# Calculated substitution energy and change in volume per atom, point defects in crystals that contain aluminium

The table covers 7 point defects in crystals that contain aluminium. Their substitution energy and change in volume per atom were not measured but calculated, using r2SCAN+rVV10 as implemented in the unnamed plane-wave code.

\begin{tabular}{lrrrr}
\hline
crystal & crystal structure & defect & substitution energy (eV) & change in volume (\%) \\
\hline
AlPd & CsCl type & Pt-doped, cell of 32 atoms & -0.27 & 0.075 \\
AlPt3 & I4/mcm & Pd-doped, cell of 32 atoms & 0.12 & -0.041 \\
ScAl2In3N6 & P31m & Mg-doped, cell of 36 atoms & -0.03 & -1.119 \\
Al7Cu & P2/m & Pb-doped, cell of 32 atoms & 1.74 & 3.104 \\
GaAlN2 & P3m1 & Ge-doped, cell of 48 atoms & 6.99 & 3.510 \\
Al4GaInN6 & Cm & C-doped, cell of 48 atoms & 4.79 & 0.744 \\
AlAgS2 & P3m1 & Sn-doped, cell of 36 atoms & 2.79 & 2.400 \\
\hline
\end{tabular}

Of all entries, Ge-doped GaAlN2 had the highest substitution energy, at 6.99 eV, and Pt-doped AlPd the lowest, at −0.27 eV. In most pairs of crystals, the one with the higher substitution energy also had the larger change in volume per atom. An example that did not follow was C-doped Al4GaInN6 against Pb-doped Al7Cu. The substitution energy was 4.79 eV for C-doped Al4GaInN6 and 1.74 eV for Pb-doped Al7Cu, yet the change in volume per atom of C-doped Al4GaInN6 (0.744 %) was smaller than that of Pb-doped Al7Cu (3.104 %). Averaged over the 3 crystals that contain nitrogen, the substitution energy was 3.92 eV. For the remaining crystals the mean was 1.09 eV. Each defect was neutral, and its energy was referenced to the pure elements with which atoms were exchanged.